### Computed surface energy and work function for films that contain ruthenium

The surface energy and work function given here for 16 films that contain ruthenium are results of LDA calculations run in Quantum ESPRESSO.

```
crystal         crystal structure    film  surface energy (J/m²)  work function (eV)
Al6NiRu(11-20)              P-6m2   6.3 Å                   1.45               4.658
Al2Ru(111)           antifluorite  13.3 Å                   1.52               4.711
TaRuO4(100)                  Cmmm   6.4 Å                   1.57               5.141
VRuO4(010)                 P2_1/c   7.1 Å                   1.57               5.582
RuGe(001)                   P2_13   4.8 Å                   1.62               4.915
RuWN2(11-20)                 P3m1   7.1 Å                   1.81               4.865
Al2CuRu(110)               P4/mmm   8.5 Å                   1.92               5.013
ScRuGe(10-10)               P-62m  11.9 Å                   2.34               4.175
AlRu(110)               CsCl type  10.5 Å                   2.64               4.996
Al2CoRu(001)                 P2_1   9.3 Å                   2.64               4.782
NiRu(100)                    C2/m   8.3 Å                   2.86               5.377
Ru5Si3(100)                  Pbam  13.0 Å                   2.91               4.812
Ru3Mo(0001)              P6_3/mmc   8.6 Å                   2.93               5.038
TiRu(110)               CsCl type   6.4 Å                   3.02               4.890
Co4Ru3(100)                  C2/m   4.1 Å                   3.25               5.182
CoIrRu(11-20)                P3m1   6.6 Å                   3.30               4.879
```

The work function and the surface energy appear unrelated across these crystals. Although RuGe(001) and CoIrRu(11-20) are close in work function (4.915 eV against 4.879 eV), their surface energies are 1.62 J/m² and 3.30 J/m².